We calculated the maximum atomic spin moment and mean nearest-neighbour distance of 12 films that contain nickel with PBEsol as implemented in SIESTA 5.4.2, and the values are collected in the table.

| crystal | crystal structure | film | max. spin moment of an atom (μB) | mean nearest-neighbour distance (Å) |
|---|---|---|---|---|
| Co3Ni2Cu3(111) | – | 8 Å, Co at the surface | 1.66 | 2.442 |
| CrFeNiO3(001) | – | 13 Å, Cr at the surface | 3.57 | 2.078 |
| CoNiCu2(110) | Pmmm | 6.1 Å | 1.69 | 2.393 |
| Ni2Pt(010) | P2_1/m | 5.3 Å | 0.86 | 2.428 |
| CrNi2S2(10-11) | – | 8 Å, Cr at the surface | 3.40 | 2.234 |
| Co4Ni(100) | C2/m | 10.6 Å | 1.87 | 2.388 |
| NiCu(11-20) | R-3m | 7.4 Å | 0.57 | 2.398 |
| Ni2Pd3(111) | – | 11 Å, Ni at the surface | 0.89 | 2.567 |
| NiCu2(100) | Immm | 3.7 Å | 0.58 | 2.400 |
| Fe3Ni2(110) | I4/mmm | 3.5 Å | 2.97 | 2.385 |
| NiPt(110) | – | 8 Å, Pt at the surface | 0.77 | 2.548 |
| MnFe2Ni2(110) | – | 8 Å, Mn at the surface | 3.82 | 2.353 |

When the crystals were compared pairwise, the one with the larger maximum atomic spin moment usually had the smaller mean nearest-neighbour distance. For Ni2Pd3(111) and NiCu(11-20), the relation was reversed: Ni2Pd3(111) had the larger maximum atomic spin moment (0.89 μB, compared with 0.57 μB), yet its mean nearest-neighbour distance (2.567 Å) was larger than that of NiCu(11-20) (2.398 Å).